For 15 crystals of four elements we computed the minimum direct gaps with rVV10 in Quantum ESPRESSO, and the results are collected in the table. Before these calculations, the structures had already been relaxed with PBEsol. We list the mean atomic mass as well, but it is fixed by the formula and not computed in these runs.

| crystal | structure | mean atomic mass (u) | minimum direct gap (eV) |
|---|---|---|---|
| Ba2CuClO2 | R-3m | 67.61 | 2.2 |
| KSc2CuO4 | C2/m | 32.07 | 2.8 |
| ScAl2BN4 | P-42m | 20.72 | 2.7 |
| YSc3InN5 | R3m | 40.86 | 1.3 |
| Y2AlInN4 | R3m | 46.96 | 1.4 |
| Cs2NaYCl6 | Fm-3m | 59.04 | 5.0 |
| LiCdPS4 | I-4 | 39.79 | 3.0 |
| Ba3ZrTi2O9 | P4mm | 49.53 | 2.1 |
| Y6AlInN8 | P-42m | 49.21 | 0.6 |
| Cs2NaAlCl6 | Fm-3m | 52.85 | 4.0 |
| Na2LiCuSe2 | P-6m2 | 45.73 | 0.2 |
| ScAl2InN4 | P-42m | 33.72 | 2.6 |
| Ti2SiPbO8 | P3m1 | 38.25 | 1.6 |
| Cs2NaInCl6 | Fm-3m | 61.63 | 3.1 |
| LiZnPS4 | I-4 | 33.08 | 3.0 |

In this table the mean atomic mass and the minimum direct gap show no clear relation to each other. The mean minimum direct gap is 4.0 eV among the 3 crystals that contain caesium and 2.0 eV among the rest. Sorted from the largest minimum direct gap to the smallest minimum direct gap, the list starts with Cs2NaYCl6 at 5.0 eV and ends with Na2LiCuSe2 at 0.2 eV.